Calculations with PBEsol in the unnamed code gave the mean nearest-neighbour distance, product of resistivity and mean free path, electron mean free path at 300 K and phonon-limited resistivity at 300 K shown here. The set covers 6 crystals that contain tin.

| crystal | structure | mean nearest-neighbour distance (Å) | resistivity × mean free path (×10⁻¹⁶ Ω m²) | electron mean free path at 300 K (nm) | resistivity from phonons at 300 K (μΩ cm) |
|---|---|---|---|---|---|
| ScPd2Sn | Heusler | 2.8115 | 14.173 | 3 | 55 |
| LuPd2Sn | Heusler | 2.8659 | 13.840 | 4 | 44 |
| RhSn2 | fluorite | 2.7365 | 11.957 | 9 | 13 |
| Au2Sn | I4/mmm | 2.8065 | 11.757 | 10 | 12 |
| PdSn2 | fluorite | 2.7903 | 11.621 | 11 | 12 |
| CuSn2 | fluorite | 2.7670 | 8.220 | 12 | 7 |

Top of the range in product of resistivity and mean free path: ScPd2Sn, 14.173 ×10⁻¹⁶ Ω m². Bottom: CuSn2, 8.220 ×10⁻¹⁶ Ω m². Sorted by electron mean free path at 300 K, the crystals fall in exactly the reverse order of the sort by product of resistivity and mean free path. There is no exception. Split the table by whether the crystals contain palladium. The 3 that do have a mean product of resistivity and mean free path of 13.211 ×10⁻¹⁶ Ω m². The others have 10.645 ×10⁻¹⁶ Ω m².